The table below lists the calculated maximum shift of a host atom, defect formation energy and outward shift of the neighbours of 17 point defects in crystals that contain aluminium. All values were obtained with MACE-MPA-0 in MACE.

| crystal | crystal structure | defect | max. shift of a host atom (Å) | defect formation energy (eV) | mean outward shift of neighbours (Å) |
|---|---|---|---|---|---|
| GaAlN2 | P3m1 | Al vacancy, cell of 35 atoms | 0.245 | 8.32 | 0.242 |
| ScAlIn2O6 | R3 | In-on-Al antisite, cell of 40 atoms | 0.208 | 3.94 | 0.173 |
| Al2AsP | R3m | Al-on-As antisite, +1.2% biaxial strain in the (0001) plane, cell of 28 atoms | 0.114 | 2.61 | 0.092 |
| Y3Sc2AlN6 | P3m1 | Y-on-Sc antisite (site 2 of 2), cell of 36 atoms | 0.072 | 0.63 | 0.070 |
| ScAl2InO6 | R3 | In-on-Sc antisite, cell of 40 atoms | 0.052 | 4.97 | 0.046 |
| Zr3Hf3Al2N2 | Amm2 | Hf-on-Zr antisite (14-fold site), cell of 30 atoms | 0.072 | 0.04 | -0.016 |
| AlCo | C2/m | Co-on-Al antisite, cell of 36 atoms | 0.045 | 2.16 | -0.023 |
| Al10WMo | P312 | Al vacancy (site 2 of 5), cell of 35 atoms | 0.090 | 1.55 | -0.037 |
| Al4W | Cm | Al vacancy (site 1 of 7), cell of 29 atoms | 0.290 | 2.11 | -0.046 |
| ScAl2In3N6 | P3m1 | N vacancy (next to 1 In and 3 Sc), cell of 35 atoms | 0.265 | 3.08 | -0.077 |
| AlGa2In3N6 | P3m1 | N vacancy (site 2 of 6), cell of 35 atoms | 0.191 | 0.54 | -0.148 |
| Al2GaBAs4 | Pm | Ga vacancy, cell of 31 atoms | 0.375 | 2.03 | -0.213 |
| Al2SbAs | P-4m2 | Al vacancy, cell of 31 atoms | 0.410 | 1.96 | -0.236 |
| Al2GaAs3 | P3m1 | Al vacancy (site 2 of 2), cell of 23 atoms | 0.254 | 3.36 | -0.245 |
| Al4FeHgS8 | F-43m | S vacancy (next to 3 Al and 1 Hg), cell of 27 atoms | 1.490 | 1.39 | -0.248 |
| GaAlP2 | P3m1 | P vacancy (next to 3 Al and 1 Ga), cell of 31 atoms | 0.574 | 3.26 | -0.283 |
| AlInP2 | R3m | P vacancy (next to 1 Al and 3 In), cell of 27 atoms | 0.483 | 1.87 | -0.323 |

Broadly speaking, outward shift of the neighbours and maximum shift of a host atom move in opposite directions in this table. The trend fails for the Al vacancy in GaAlN2 against the Co-on-Al antisite in AlCo: the Al vacancy in GaAlN2 leads in outward shift of the neighbours (0.242 Å against -0.023 Å), but its maximum shift of a host atom is larger (0.245 Å against 0.045 Å). Similar outward shifts of the neighbours of -0.245 Å and -0.248 Å conceal a clear difference in maximum shift of a host atom between the Al vacancy in Al2GaAs3 and the S vacancy in Al4FeHgS8: 0.254 Å compared with 1.490 Å. The defects considered here are neutral, and their energies refer to atoms exchanged with the pure elements.